Band gaps, crystals that contain silicon

Band gaps of 12 crystals that contain silicon, from PBEsol+U calculations in SIESTA. Geometries come from a relaxation with r2SCAN. Mean atomic mass follows from the formula, not from the calculations.

```
crystal        structure  band gap (eV)  mean atomic mass (u)
SiGeO4             F-43m            4.4                  27.5
HfSiO4             P-3m1            4.3                  45.1
TiSiO4                P2            3.8                  23.3
TiSiO4             P-3m1            3.6                  23.3
HfSiO4            P2_1/c            3.0                  45.1
ZrSiO4            P2_1/c            2.4                  30.6
TiSiGe2O8           Pmmn            2.0                  29.1
SnSiO4            P2_1/c            2.0                  35.1
TiSi2Ge4SnO16       Pmm2            2.0                  32.1
TiSiO4            P2_1/c            2.0                  23.3
SnSiO4             P-3m1            1.7                  35.1
SiGe2SnO8           Pmmn            1.6                  35.0
```

Of all entries, SiGeO4 has the largest band gap and SiGe2SnO8 the smallest band gap, with 4.4 eV and 1.6 eV. Here, knowing band gap says little about mean atomic mass. These calculations do not show whether all of these crystals can be made. Some exist only on paper.